### Table of formation energy and volume per atom for crystals of space group R-3c

Using VASP 6.6.1 with PBE+U, we calculated the formation energy and volume per atom for 13 crystals of space group R-3c. The table shows what came out. The mean atomic mass in the table is not a result of the calculations. It follows directly from the formula.

\begin{tabular}{lrrr}
\hline
crystal & formation energy (eV/atom) & mean atomic mass (u) & volume per atom (Å³) \\
\hline
Ca3MnCrO6 & -2.777 & 29.38 & 12.15 \\
BaMnB2O6 & -2.708 & 30.99 & 12.17 \\
Ca3YCrO6 & -3.212 & 32.47 & 12.96 \\
CoCuF3 & -1.811 & 35.89 & 12.10 \\
Ca3GdCoO6 & -2.942 & 39.31 & 12.62 \\
Ca3TbNiO6 & -2.881 & 39.44 & 12.76 \\
SrNi3O4 & -1.393 & 40.96 & 12.20 \\
Sr3MnFeO6 & -2.584 & 42.69 & 13.59 \\
Sr3MnCoO6 & -2.490 & 42.98 & 13.19 \\
Sr3InCoO6 & -2.513 & 48.42 & 13.76 \\
Ba4VO6 & -2.885 & 63.30 & 17.62 \\
Ba3NdCoO6 & -2.785 & 64.65 & 16.38 \\
CoIrPb3O6 & -1.239 & 88.07 & 14.93 \\
\hline
\end{tabular}

Crystals with a larger volume per atom mostly have a higher mean atomic mass as well. Ca3YCrO6 and SrNi3O4 go against this. Although Ca3YCrO6 has the larger volume per atom of the two, 12.96 Å³ against 12.20 Å³, its mean atomic mass is lower, 32.47 u against 40.96 u. Likewise, BaMnB2O6 has a larger volume per atom than CoCuF3 (12.17 Å³ and 12.10 Å³, respectively), while its mean atomic mass is lower (30.99 u against 35.89 u). The 3 crystals that contain barium have a mean volume per atom of 15.39 Å³, the others one of 13.03 Å³.